The following table collects effective electron mass and minimum direct gap for 8 crystals of space group C2/m that contain oxygen. These are calculated values, obtained with WC using GPAW 26.7.0. The crystal structures were relaxed beforehand with PBEsol, a different method from the one used for these values. We should keep in mind that the mean atomic mass is taken from the formula. It is not a calculated result.

```
crystal    electron mass (mₑ)  minimum direct gap (eV)  mean atomic mass (u)
HfTiSn2O8                 0.5                     2.02                 49.31
GaInO3                    0.2                     1.38                 46.51
ScInCu2O4                 0.5                     1.25                 43.86
ScInO3                    0.4                     2.96                 41.55
ScGaCu2O4                 0.5                     1.37                 38.22
AlInO3                    0.3                     2.59                 37.96
CdP2O6                    0.4                     3.24                 30.04
ScAlO3                    1.3                     4.37                 23.99
```

The minimum direct gap of ScAlO3, 4.37 eV, is the largest in the table, while that of ScInCu2O4, 1.25 eV, is the smallest. There is a tendency in the table for the mean atomic mass to be lower where the minimum direct gap is larger. An exception is HfTiSn2O8. Its minimum direct gap (2.02 eV) is larger than that of ScInCu2O4 (1.25 eV), while its mean atomic mass (49.31 u) is higher than that of ScInCu2O4 (43.86 u).